Mean nearest-neighbour distance, ionisation energy and electron affinity for a set of films that contain boron

Values: mean nearest-neighbour distance, ionisation energy and electron affinity of 8 films that contain boron, obtained from PBEsol calculations run in GPAW 26.7.0.

```
crystal	crystal structure	film	mean nearest-neighbour distance (Å)	ionisation energy (eV)	electron affinity (eV)
Al2BP3(100)	I-4m2	3.6 Å	2.108	5.3	3.984
VZn2BAs4(100)	I-4	5.3 Å	2.243	4.8	4.553
AlBSbAs(11-20)	P3m1	3.8 Å	2.157	5.1	4.386
BPS4(100)	I-4	7.9 Å	1.935	5.6	3.532
RbBSe3(001)	P2_1/c	8.9 Å	2.295	4.6	2.982
BP(10-10)	wurtzite	5.5 Å	1.876	5.4	4.588
AlBAs2(11-20)	R3m	7.4 Å	2.149	5.1	4.484
AlBBiAs(11-20)	R3m	3.9 Å	2.181	5.0	3.939
```

Where the ionisation energy is higher, the mean nearest-neighbour distance tends to be smaller. BPS4(100) goes against this: its ionisation energy is higher than that of BP(10-10) (5.6 eV against 5.4 eV), yet its mean nearest-neighbour distance is larger (1.935 Å against 1.876 Å). The mean nearest-neighbour distance is largest for RbBSe3(001), at 2.295 Å, and smallest for BP(10-10), at 1.876 Å.